For 16 point defects in crystals that contain tellurium, we calculated distance to the site's neighbours and maximum gap near the Fermi level with r2SCAN, using VASP. The results are given in the following table.

| crystal | crystal structure | defect | mean distance to neighbours (Å) | max. gap near the Fermi level (eV) |
|---|---|---|---|---|
| Li2ZrTeO6 | R3 | Nb-doped, cell of 40 atoms | 1.9852 | 3.58 |
| MgZn2Te3 | P3m1 | La-doped, cell of 24 atoms | 3.0706 | 1.59 |
| BeTeO4 | I-4 | Au-doped, cell of 30 atoms | 2.1130 | 1.57 |
| Ga2TeSe | – | 12.5% Cd, sheet | 2.7430 | 1.29 |
| ScSb3Te2Se4 | – | Cd-doped, sheet, cell of 20 atoms | 2.9732 | 1.27 |
| Bi3SbTe6 | – | Mg-doped, sheet, cell of 20 atoms | 3.0295 | 1.17 |
| MoTe2 | – | 4.17% As, sheet | 2.5644 | 1.12 |
| Pb6Te5Se | P2/m | Sb-doped, cell of 24 atoms | 3.1721 | 0.81 |
| Cd3TeSe2 | P3m1 | 12.5% P | 2.5029 | 0.78 |
| SnPb4Te5 | R-3m | Bi-doped, cell of 30 atoms | 3.2070 | 0.68 |
| CdTe | P3_121 | Se-doped, cell of 24 atoms | 2.7243 | 0.54 |
| Zn5Te4S | R3m | Sb-doped, cell of 40 atoms | 2.8857 | 0.53 |
| Cd2HgTe3 | P3m1 | P-doped, cell of 24 atoms | 2.5087 | 0.52 |
| InTlTe2 | I4/mcm | 12.5% Sn | 2.9158 | 0.32 |
| GaCd2AgTe4 | I-42m | Pb-doped, cell of 32 atoms | 2.9891 | 0.30 |
| Bi2TeO2 | I4/mmm | Pb-doped, cell of 25 atoms | 2.5093 | 0.29 |

For these crystals, knowing the distance to the site's neighbours says little about the maximum gap near the Fermi level.